## Crystals that contain selenium: density and mean nearest-neighbour distance

For 9 crystals that contain selenium, the table gives the density and mean nearest-neighbour distance that Stillinger-Weber calculations in LAMMPS yield. The calculations do not produce the mean atomic mass. It follows from the formula.

```json
[
  {"crystal": "Zn3Cd2SeS4 (Cm)", "density (g/cm³)": 4.66, "mean nearest-neighbour distance (Å)": 2.40, "mean atomic mass (u)": 63},
  {"crystal": "Zn2CdSeS2 (P3m1)", "density (g/cm³)": 4.82, "mean nearest-neighbour distance (Å)": 2.40, "mean atomic mass (u)": 64},
  {"crystal": "Zn3CdSe2S2 (Pm)", "density (g/cm³)": 4.89, "mean nearest-neighbour distance (Å)": 2.40, "mean atomic mass (u)": 66},
  {"crystal": "ZnCdTeSe (Pm)", "density (g/cm³)": 5.70, "mean nearest-neighbour distance (Å)": 2.56, "mean atomic mass (u)": 96},
  {"crystal": "Cd4Te3Se (Pm)", "density (g/cm³)": 5.85, "mean nearest-neighbour distance (Å)": 2.72, "mean atomic mass (u)": 114},
  {"crystal": "Cd2Hg2SeS3 (P3m1)", "density (g/cm³)": 6.47, "mean nearest-neighbour distance (Å)": 2.54, "mean atomic mass (u)": 100},
  {"crystal": "Cd2Hg2SeS3 (Pmm2)", "density (g/cm³)": 6.47, "mean nearest-neighbour distance (Å)": 2.54, "mean atomic mass (u)": 100},
  {"crystal": "Zn4Hg2TeSe5 (P3m1)", "density (g/cm³)": 6.51, "mean nearest-neighbour distance (Å)": 2.51, "mean atomic mass (u)": 99},
  {"crystal": "Hg6Te5Se (Cm)", "density (g/cm³)": 8.12, "mean nearest-neighbour distance (Å)": 2.73, "mean atomic mass (u)": 160}
]
```

When we move to crystals whose mean nearest-neighbour distance is larger, the mean atomic mass mostly becomes higher too. The tendency does not hold for ZnCdTeSe and Cd2Hg2SeS3 (P3m1). Although ZnCdTeSe has a larger mean nearest-neighbour distance (2.56 Å against 2.54 Å), its mean atomic mass is lower than that of Cd2Hg2SeS3 (P3m1) (96 u against 100 u).